## Results for crystals of space group P6_3mc: minimum direct gaps

This table holds calculated minimum direct gaps for 8 crystals of space group P6_3mc. The calculations were done in GPAW at the HSE06@PBE level. Structural relaxation was done beforehand, with PBEsol. The mean atomic mass in the table is not a result of the calculations. It follows directly from the formula.

| crystal | minimum direct gap (eV) | mean atomic mass (u) |
|---|---|---|
| Ga5C3N | 1.361 | 44 |
| Ga3As2P | 1.524 | 65 |
| MgHgS2 | 1.733 | 72 |
| CdS | 2.058 | 72 |
| Mg2CdO3 | 2.522 | 35 |
| Al5C3N | 2.591 | 21 |
| ZrSiO4 | 6.486 | 31 |
| SiCO4 | 7.548 | 17 |

On the whole, a larger minimum direct gap goes together with a lower mean atomic mass in this table. Compare CdS with Ga5C3N. The minimum direct gap of CdS is larger (2.058 eV against 1.361 eV), while its mean atomic mass is higher (72 u against 44 u), contrary to the tendency. Of the crystals in the table, SiCO4 has the largest minimum direct gap (7.548 eV) and Ga5C3N the smallest (1.361 eV).